The table lists the calculated volume per atom and maximum zone-centre phonon frequency without LO shift of 11 crystals of space group I-42m. All values were obtained with SevenNet-0 in SevenNet.

| crystal | volume per atom (Å³) | max. phonon at Γ, no LO shift (cm⁻¹) |
|---|---|---|
| Cu2HgSnO4 | 14.3 | 491 |
| BaHf2SnO6 | 14.4 | 778 |
| LiLaSn2O6 | 13.1 | 747 |
| CaAg2SiO4 | 13.8 | 808 |
| LaYAl2O6 | 10.8 | 736 |
| Hf2InAgO6 | 13.0 | 813 |
| NaLaSn2O6 | 13.3 | 728 |
| NaTi2BiO6 | 11.7 | 770 |
| BaHfAl2O6 | 11.0 | 687 |
| BaSrHf2O6 | 14.4 | 788 |
| KLaSn2O6 | 13.7 | 706 |

For the crystals in the table, the maximum zone-centre phonon frequency without LO shift gives no clear indication of the volume per atom.